The table lists the formation energies of 13 crystals that contain tungsten, calculated with r2SCAN in GPAW 26.7.0. The formula alone fixes the mean atomic mass, so it is not a result of the calculations.

```
crystal     structure  formation energy (eV/atom)  mean atomic mass (u)
RhIrW2           Pmma                       -0.21                 165.7
Ta3WMo2          Amm2                       -0.09                 153.1
W2Ge           I4/mcm                        0.32                 146.8
WSiGe            I4mm                       -0.07                  94.9
W5MoN6          P-6m2                       -0.21                  91.6
Hf3W2MoN6       P-62m                       -0.93                  90.3
Ta2W2Si7Ge         Pm                       -0.29                  83.2
Nb2W3C2N3       P-6m2                       -0.56                  80.3
TiTaWN3            Pm                       -1.21                  75.8
TiW2SnS8         C2/m                       -0.79                  65.9
WMoS2O2          Cmmm                       -1.16                  62.7
Zr3NbWMoN6         Cm                       -1.12                  60.9
Nb2WMoSi8        Cmm2                       -0.40                  57.5
```

Where the mean atomic mass is higher, the formation energy tends to be higher as well. An exception: TiTaWN3 has a higher mean atomic mass than Nb2WMoSi8 (75.8 u against 57.5 u), and still its formation energy of -1.21 eV/atom is lower than that of Nb2WMoSi8, -0.40 eV/atom. Another exception follows from RhIrW2 and WSiGe. Although RhIrW2 has a higher mean atomic mass (165.7 u, against 94.9 u for WSiGe), its formation energy is lower: -0.21 eV/atom against -0.07 eV/atom. The highest formation energy belongs to W2Ge, at 0.32 eV/atom, and the lowest formation energy to TiTaWN3, at -1.21 eV/atom. Split the table: 3 crystals contain germanium, with a mean formation energy of -0.01 eV/atom. The others average -0.67 eV/atom. W5MoN6 and Hf3W2MoN6 nearly match in mean atomic mass (91.6 u, 90.3 u). In formation energy they clearly do not (-0.21 eV/atom, -0.93 eV/atom).